**Computed distance to the site's neighbours, maximum gap near the Fermi level, change in volume per atom and substitution energy across point defects in crystals that contain oxygen**

In the following table, 6 point defects in crystals that contain oxygen are compared by their distance to the site's neighbours, maximum gap near the Fermi level, change in volume per atom and substitution energy, each value calculated with PBEsol in the unnamed plane-wave code.

| crystal | crystal structure | defect | mean distance to neighbours (Å) | max. gap near the Fermi level (eV) | change in volume (%) | substitution energy (eV) |
|---|---|---|---|---|---|---|
| LiNbO2 | P6_3/mmc | Br-doped, cell of 32 atoms | 2.9763 | 0.6 | 31.7 | 5.983 |
| Zn2BiSbO6 | R-3 | F-doped, cell of 30 atoms | 2.2355 | 1.4 | 2.1 | 0.117 |
| Mg3Zn2CdO6 | P31m | Li-doped, cell of 36 atoms | 1.9638 | 1.6 | -0.9 | 0.917 |
| MgTa2O6 | Pmn2_1 | N-doped, cell of 36 atoms | 2.0000 | 1.9 | 0.6 | 5.252 |
| ScSbO4 | I-4 | Cd-doped, cell of 48 atoms | 2.1159 | 3.1 | -2.5 | 8.474 |
| ZrO2 | P2_1/c | Cd-doped, cell of 24 atoms | 2.2813 | 3.6 | 2.0 | 10.974 |

- At one end of the range lies Br-doped LiNbO2, with a distance to the site's neighbours of 2.9763 Å. At the other lies Li-doped Mg3Zn2CdO6, with 1.9638 Å.
- A tendency can be seen for the change in volume per atom to be larger in crystals whose distance to the site's neighbours is larger.
- For Cd-doped ScSbO4 and Li-doped Mg3Zn2CdO6 the tendency does not hold. With 2.1159 Å, the distance to the site's neighbours of Cd-doped ScSbO4 is larger than the 1.9638 Å of Li-doped Mg3Zn2CdO6, yet its change in volume per atom, -2.5 %, is smaller than -0.9 %.

Here the defects carry no charge, and their energies are taken with the pure elements as the source and sink of atoms.